This table contains calculated values of the net spin moment per atom, Fermi velocity and degree of spin polarisation near the Fermi level for 17 crystals that contain manganese. The calculations were made with LDA in Quantum ESPRESSO 7.5. All structures had been relaxed with PBEsol before the values were calculated.

```
crystal    structure  net moment per atom (μB)  mean Fermi velocity (×10⁵ m/s)  degree of spin polarisation (%)
MnBe2Co      Heusler                       0.7                            4.52                             25.6
TaMnH           Amm2                       0.4                            4.49                             11.4
MnZn3     Cu3Au type                       0.5                            4.45                              2.0
LaMnAu2       P4/mmm                       1.0                            4.30                             25.8
LaMnAg2       P4/mmm                       1.0                            3.98                             21.7
MnAlCd2      Heusler                       0.9                            3.96                             56.6
MnNi       CsCl type                       2.1                            3.44                             58.0
MnFeNiPt        P4mm                       1.8                            3.08                             25.7
NbMnAs2        P-3m1                       0.5                            2.91                             17.8
VMnAs2         P-3m1                       0.6                            2.52                             20.1
MnFe            Cmme                       1.4                            2.42                             37.0
MnFeCoNi        Pmmm                       1.0                            2.36                             37.5
MnFeNi2         Pmmm                       1.2                            2.12                             33.5
MnCoSn2      Heusler                       0.6                            2.08                             43.0
MnFeCoSn       F-43m                       1.0                            1.50                             67.3
MnAlCo2      Heusler                       1.0                            1.50                             87.5
Mn2CoGe        F-43m                       0.8                            1.28                             92.7
```

The Fermi velocity ranges from 1.28 ×10⁵ m/s for Mn2CoGe to 4.52 ×10⁵ m/s for MnBe2Co. Where the Fermi velocity is higher, the degree of spin polarisation near the Fermi level is usually lower. This does not hold for LaMnAu2 and NbMnAs2. The Fermi velocity of LaMnAu2 is higher, 4.30 ×10⁵ m/s against 2.91 ×10⁵ m/s, while its degree of spin polarisation near the Fermi level is higher, 25.8 % against 17.8 %. MnNi and MnFeNi2 also run counter to the tendency, since for MnNi a higher Fermi velocity (3.44 ×10⁵ m/s vs. 2.12 ×10⁵ m/s for MnFeNi2) is accompanied by a higher degree of spin polarisation near the Fermi level (58.0 % vs. 33.5 % for MnFeNi2).